Mean nearest-neighbour distance, transverse speed of sound and bulk modulus, crystals that contain silicon

Entries: 10 crystals that contain silicon. For each, mean nearest-neighbour distance, transverse speed of sound and bulk modulus as calculated with PET-MAD-S 1.6 (UPET).

| crystal | mean nearest-neighbour distance (Å) | transverse speed of sound (km/s) | bulk modulus (GPa) |
|---|---|---|---|
| Mg3ZnSi4N8 (P1) | 1.820 | 5.616 | 177.17 |
| Ti2Ta2NbVSi12 (C2) | 2.531 | 4.658 | 154.62 |
| Si5GePbC5 (Cm) | 1.959 | 4.558 | 153.60 |
| ZrTaSi2Ge2 (P2) | 2.633 | 3.439 | 132.99 |
| ZrSiSe (P4/nmm) | 2.693 | 3.416 | 92.47 |
| WSiC2 (Pm) | 1.910 | 3.266 | 235.73 |
| Be2SiSnAs4 (I-4) | 2.318 | 3.232 | 70.02 |
| ZrHf3SiCN2 (P1) | 2.196 | 3.137 | 162.04 |
| Si4Ge5Sn (I-4) | 2.425 | 3.128 | 72.04 |
| K3AuSi4 (Pmmn) | 2.757 | 1.945 | 24.33 |

Range of mean nearest-neighbour distance: from 1.820 Å for Mg3ZnSi4N8 to 2.757 Å for K3AuSi4. In most rows a higher bulk modulus goes with a smaller mean nearest-neighbour distance. Exception: ZrTaSi2Ge2 has the higher bulk modulus (132.99 GPa vs 70.02 GPa for Be2SiSnAs4), but its mean nearest-neighbour distance is larger (2.633 Å vs 2.318 Å). The bulk modulus of Ti2Ta2NbVSi12 (154.62 GPa) is close to that of Si5GePbC5 (153.60 GPa), but their mean nearest-neighbour distance values are 2.531 Å and 1.959 Å.